Maximum zone-centre phonon frequency without LO shift and Poisson's ratio in crystals that contain gallium

This table covers 12 crystals that contain gallium. Its columns give the maximum zone-centre phonon frequency without LO shift and Poisson's ratio. The numbers come from MACE-MPA-0+D3(BJ) calculations run in MACE 0.3.16.

```
crystal            max. phonon at Γ, no LO shift (cm⁻¹)  Poisson's ratio
Ga2In2Sb3As (R3m)                                 213.9           0.3169
GaIn4As5 (R3m)                                    246.0           0.3368
GaIn3Se4 (P3m1)                                   253.1           0.2831
Al2GaInSe6 (R3)                                   275.4           0.3474
GaAlSb2 (Cm)                                      305.4           0.3047
Al2GaInS6 (R3)                                    366.4           0.3277
Al4Ga2As3P3 (Pm)                                  424.1           0.3112
Al2GaIn4P7 (R3m)                                  444.1           0.3127
Y2GaInO6 (R3)                                     597.6           0.3289
Al2GaInO6 (R3)                                    693.0           0.2794
GdAl2GaO6 (R3)                                    728.4           0.3019
LaGaB2O6 (R3)                                    1225.1           0.3645
```

The Poisson's ratio is highest for LaGaB2O6. Its value is 0.3645. The Poisson's ratio is lowest for Al2GaInO6. Its value is 0.2794. The maximum zone-centre phonon frequency without LO shift and the Poisson's ratio do not follow each other in any clear way. Knowing one does not tell you the other in this table. Consider Al2GaInO6 0.2794, Al2GaInS6 0.3277, Al2GaInSe6 0.3474. From one crystal to the next, one element is replaced by the next heavier one in its group. Each time, the Poisson's ratio increases.